Calculated band gap and surface energy of films with (010) faces

The table lists the band gap and surface energy of 12 films with (010) faces, calculated with r2SCAN in VASP.

| crystal | crystal structure | film | band gap (eV) | surface energy (J/m²) |
|---|---|---|---|---|
| Cu4Pd(010) | I4/m | 3.7 Å | 0.0 | 1.718 |
| ZrHf3N4(010) | C2/m | 4.8 Å | 0.0 | 3.020 |
| InMoO4(010) | Cmmm | 6.8 Å | 0.0 | 0.722 |
| Sc4AlGaN6(010) | C2/m | 4.6 Å | 0.0 | 3.189 |
| Na2CuF4(010) | P2_1/c | 9.2 Å | 1.8 | 0.568 |
| TaNbP2(010) | Pc | 18.7 Å | 0.0 | 2.309 |
| CN(010) | Pnnm | 10.6 Å | 0.0 | 2.238 |
| Si2GeC5(010) | Cm | 7.5 Å | 0.0 | 2.617 |
| TiGeO4(010) | Cmmm | 6.5 Å | 2.2 | 0.885 |
| Cd5Se2S3(010) | Cm | 8.4 Å | 2.0 | 0.403 |
| AlGaIn4As6(010) | Cm | 6.3 Å | 0.8 | 0.663 |
| PdPtSiGe(010) | Pmc2_1 | 6.1 Å | 0.0 | 1.619 |

A higher surface energy mostly goes with a smaller band gap. An exception is seen for TiGeO4(010) and Na2CuF4(010): TiGeO4(010) has the higher surface energy of the two (0.885 J/m² against 0.568 J/m²), yet its band gap is larger (2.2 eV against 1.8 eV). A mean surface energy of 2.816 J/m² is obtained for the 3 crystals that contain nitrogen, compared with 1.278 J/m² for the rest.